For 9 crystals that contain gallium, the density, density of states near the Fermi level and mean nearest-neighbour distance were calculated with WC. The calculations were performed with SIESTA, and the results are collected in the table. Unlike the other columns, the mean atomic mass is not obtained from the calculations but from the formula of each crystal.

\begin{tabular}{lrrrrr}
\hline
crystal & structure & density (g/cm³) & DOS within 0.2 eV of the Fermi level (states/eV per atom) & mean atomic mass (u) & mean nearest-neighbour distance (Å) \\
\hline
Ga2In3Sb4As & R3m & 5.527 & 0.041 & 105 & 2.6752 \\
GaIn3Bi4 & P-43m & 7.029 & 0.093 & 156 & 2.8361 \\
GaBi & zinc blende & 7.134 & 0.104 & 139 & 2.7619 \\
MgGa2Sb2 & R-3m & 5.126 & 0.144 & 81 & 2.6854 \\
Al2GaSb2N & P3m1 & 4.662 & 0.207 & 64 & 2.3223 \\
SrGa4 & I4/mmm & 5.841 & 0.218 & 73 & 2.7249 \\
MgGaAu2 & P6\_3/mmc & 11.193 & 0.219 & 122 & 2.7149 \\
Ga2TeS & P4/mmm & 5.700 & 0.345 & 75 & 2.7904 \\
GaSn & NiAs type & 6.496 & 0.420 & 94 & 2.9109 \\
\hline
\end{tabular}

- The density ranges from 4.662 g/cm³ for Al2GaSb2N to 11.193 g/cm³ for MgGaAu2.
- In general, a higher density is accompanied by a higher mean atomic mass.
- This trend is not followed by SrGa4 and Ga2In3Sb4As. For SrGa4, the density is 5.841 g/cm³ and the mean atomic mass is 73 u, while for Ga2In3Sb4As they are 5.527 g/cm³ and 105 u. Thus the density of SrGa4 is higher, but its mean atomic mass is lower.
- Since density is the mean atomic mass divided by the volume per atom, the lower density of Ga2In3Sb4As relative to SrGa4 results from the larger volume taken up by its atoms (31.42 Å³ against 20.84 Å³), despite their greater mass.
- MgGaAu2 and GaIn3Bi4 constitute a further exception. The density of MgGaAu2 (11.193 g/cm³) is higher than that of GaIn3Bi4 (7.029 g/cm³), but its mean atomic mass (122 u) is lower than that of GaIn3Bi4 (156 u).
- More room is taken up per atom in GaIn3Bi4 than in MgGaAu2, at 36.92 Å³ and 18.10 Å³ respectively. For this reason GaIn3Bi4 is the less dense of the two, although its atoms are heavier.
- Averaged over the 3 crystals that contain antimony, the density is 5.105 g/cm³. For the other crystals, the average is 7.232 g/cm³.